Computed values for oxygen interstitials: defect formation energy, maximum shift of a host atom and gap between filled and empty levels

For 11 oxygen interstitials I ran PBEsol calculations in VASP. The table shows the resulting defect formation energy, maximum shift of a host atom and gap between filled and empty levels.

\begin{tabular}{lrrrrr}
\hline
crystal & crystal structure & defect & defect formation energy (eV) & max. shift of a host atom (Å) & gap between filled and empty levels (eV) \\
\hline
Ga2InAs3 & Pm & O interstitial, cell of 25 atoms & -1.07 & 0.46 & 0.113 \\
Pb2TeS & R-3m & O interstitial, cell of 29 atoms & -0.45 & 0.66 & 0.304 \\
AlIn2N3 & P3m1 & O interstitial, cell of 25 atoms & -0.36 & 0.62 & 0.413 \\
ScInN2 & P3m1 & O interstitial, cell of 37 atoms & 0.37 & 0.67 & 1.363 \\
Sc3In2N5 & C2/m & O interstitial, cell of 31 atoms & 0.63 & 0.50 & 1.135 \\
InN & wurtzite & O interstitial, cell of 37 atoms & 0.80 & 0.54 & 0.000 \\
Al3Ga2BN6 & P31m & O interstitial, cell of 37 atoms & 1.20 & 0.54 & 2.848 \\
MgNi4O8 & R-3m & O interstitial, cell of 27 atoms & 1.22 & 0.16 & 0.000 \\
MgZn3O4 & Pm & O interstitial, cell of 33 atoms & 1.27 & 0.77 & 1.433 \\
SiSn3O8 & Cmmm & O interstitial, cell of 25 atoms & 1.98 & 0.90 & 1.444 \\
GaInO3 & R3c & O interstitial, cell of 41 atoms & 2.01 & 0.96 & 1.522 \\
\hline
\end{tabular}

I get the largest maximum shift of a host atom for the O interstitial in GaInO3, 0.96 Å, and the smallest maximum shift of a host atom for the O interstitial in MgNi4O8, 0.16 Å. As a rough trend, the entries with a larger gap between filled and empty levels also have a larger maximum shift of a host atom. I'd point to the O interstitial in Al3Ga2BN6 and the O interstitial in ScInN2 as one exception. The gap between filled and empty levels is 2.848 eV for the O interstitial in Al3Ga2BN6 and 1.363 eV for the O interstitial in ScInN2, while the maximum shift of a host atom is 0.54 Å for the O interstitial in Al3Ga2BN6 and 0.67 Å for the O interstitial in ScInN2, so the maximum shift of a host atom of the O interstitial in Al3Ga2BN6 is smaller despite its larger gap between filled and empty levels. Each defect is neutral, and its energy assumes atoms are exchanged with the pure elements.